Crystals of two elements: calculated elastic constant C44, phonon-limited resistivity at 300 K and electron mean free path at 300 K

For 13 crystals of two elements, we calculated the elastic constant C44, phonon-limited resistivity at 300 K and electron mean free path at 300 K with r2SCAN, using the unnamed plane-wave code, and the results are collected in the table below.

| crystal | C44 (GPa) | resistivity from phonons at 300 K (μΩ cm) | electron mean free path at 300 K (nm) |
|---|---|---|---|
| ZnPt (P4/mmm) | 85 | 3.2 | 36.4 |
| Ir2Sb (antifluorite) | 65 | 4.5 | 24.1 |
| AlRu (NiAs type) | 125 | 4.5 | 16.5 |
| TaRh3 (Cu3Au type) | 203 | 8.4 | 13.9 |
| Al2Pt (antifluorite) | 50 | 6.9 | 13.2 |
| LiZn (Fd-3m) | 51 | 7.3 | 12.2 |
| ZrAg (P4/nmm) | 72 | 16.2 | 8.6 |
| Nb3Ir (Pm-3n) | 86 | 30.0 | 5.4 |
| TaNb2 (cubic Laves) | 54 | 30.0 | 4.9 |
| LaMg2 (cubic Laves) | 24 | 53.4 | 3.8 |
| TiAl (NiAs type) | 88 | 34.9 | 3.2 |
| HfZn2 (cubic Laves) | 68 | 55.3 | 2.1 |
| V3Ni (Pm-3n) | 85 | 105.3 | 1.8 |

The values of the elastic constant C44 span from 24 GPa, found for LaMg2, to 203 GPa, found for TaRh3. The data give no clear sign that the electron mean free path at 300 K depends on the elastic constant C44 in this set. The elastic constant C44 of ZnPt (85 GPa) is close to that of Nb3Ir (86 GPa), whereas their electron mean free path at 300 K is clearly different (36.4 nm and 5.4 nm).